The following table gathers 12 crystals of space group P4/mmm. For each of them, the elastic constant C13, Poisson's ratio and shear modulus were obtained by calculation with MACE-MPA-0 in MACE 0.3.16.

| crystal | C13 (GPa) | Poisson's ratio | shear modulus (GPa) |
|---|---|---|---|
| NbCo2Rh | 189.9 | 0.3033 | 112.01 |
| La2NiSiO6 | 126.3 | 0.2597 | 107.63 |
| Mg2ZnCuO4 | 125.6 | 0.2958 | 78.34 |
| AgRu3 | 125.4 | 0.2878 | 88.08 |
| HfNbPb2O6 | 103.9 | 0.3484 | 55.66 |
| Ba2SrZr3O9 | 80.2 | 0.2627 | 85.52 |
| La2CuSi | 46.6 | 0.4262 | 7.30 |
| KLaHf2Se6 | 34.1 | 0.3206 | 23.69 |
| Li5TiAs2N | 31.1 | 0.1956 | 36.69 |
| CaMgNb2P4 | 25.5 | 0.2552 | 52.88 |
| Li6BiAs | 23.2 | 0.1717 | 25.25 |
| GaInSb2 | 17.0 | 0.3301 | 18.48 |

- The elastic constant C13 spans a range from 17.0 GPa for GaInSb2 up to 189.9 GPa for NbCo2Rh.
- As a broad tendency, the crystals with the higher shear modulus are also those with the higher elastic constant C13, but the tendency admits exceptions.
- The tendency does not hold for CaMgNb2P4 and La2CuSi. Here the crystal with the higher shear modulus, CaMgNb2P4 (52.88 GPa against 7.30 GPa), has the lower elastic constant C13: 25.5 GPa against 46.6 GPa.